## Point defects in crystals that contain tantalum: change in volume per atom and distance to the site's neighbours

This table lists the change in volume per atom and distance to the site's neighbours of 9 point defects in crystals that contain tantalum, calculated with PBE+D3(BJ) in GPAW 26.7.0.

```
crystal    crystal structure                                              defect  change in volume (%)  mean distance to neighbours (Å)
TaMoTe2S2               P3m1                                              25% Bi                   0.3                            2.973
TaW3Se8                 Pmm2                                            6.25% Bi                   2.2                            2.969
TaMoTe3S                P3m1                                            8.33% Bi                  -0.4                            2.906
Ta3NbSe8               P-6m2                                             12.5% I                   4.0                            2.809
TaNbS4                 P-3m1                                            12.5% Br                   2.3                            2.694
TaWSe2S2                P3m1                          As-doped, cell of 24 atoms                  -0.6                            2.670
Ta2WMoS8                Pmm2                                            6.25% Cl                  -0.1                            2.497
TaMoSe2S2               P3m1  12.5% Cl, −1.5% biaxial strain in the (0001) plane                  -1.3                            2.470
TaSe2              CdI2 type    25% P, −2.25% biaxial strain in the (0001) plane                  -4.0                            2.469
```

The distance to the site's neighbours and the change in volume per atom broadly increase together: where the distance to the site's neighbours is larger, the change in volume per atom is usually larger. One case that departs from this is TaMoTe2S2 with 25% Bi, whose distance to the site's neighbours of 2.973 Å exceeds the 2.809 Å of Ta3NbSe8 with 12.5% I, while its change in volume per atom of 0.3 % is smaller than the 4.0 % of Ta3NbSe8 with 12.5% I. Of the crystals listed, TaMoTe2S2 with 25% Bi has the largest distance to the site's neighbours (2.973 Å) and TaSe2 with 25% P the smallest (2.469 Å).